## Calculated mean nearest-neighbour distance and density for crystals that contain hydrogen

The rows hold 12 crystals that contain hydrogen. Their mean nearest-neighbour distance and density are calculated values, obtained with PET-MAD-S 1.6+D3(BJ) in UPET. The mean atomic mass was not computed. It is read off the chemical formula.

```
crystal     structure  mean nearest-neighbour distance (Å)  density (g/cm³)  mean atomic mass (u)
MgH6C2         P2_1/c                                 1.22              1.2                   6.0
ZnH6C2         P2_1/c                                 1.18              1.9                  10.6
NaHO           P2_1/m                                 1.41              2.3                  13.3
SiH             P-3m1                                 1.49              1.5                  14.5
H4SeCN2        Pmc2_1                                 1.16              2.2                  15.4
ScHO2          Cmc2_1                                 1.53              3.1                  19.5
KHF2           I4/mcm                                 1.53              2.5                  19.5
Ba2SnPbH8        P4mm                                 2.24              5.5                  50.7
Sr2H3Se6N       P-62m                                 1.88              4.3                  55.5
BaSrH3Se6N      P-62c                                 1.89              4.4                  59.7
Ba2H3Se6N       P-62m                                 1.90              4.5                  63.8
CsH         CsCl type                                 3.28              4.1                  67.0
```

Crystals with a higher density tend to have a higher mean atomic mass. One exception is Ba2SnPbH8. Its density is higher than that of CsH, 5.5 g/cm³ against 4.1 g/cm³. Yet its mean atomic mass is lower, 50.7 u against 67.0 u. Why is CsH the less dense one? Its atoms occupy more volume, 27.2 Å³ against 15.3 Å³ for Ba2SnPbH8. That outweighs their greater mass, since density is mass over volume.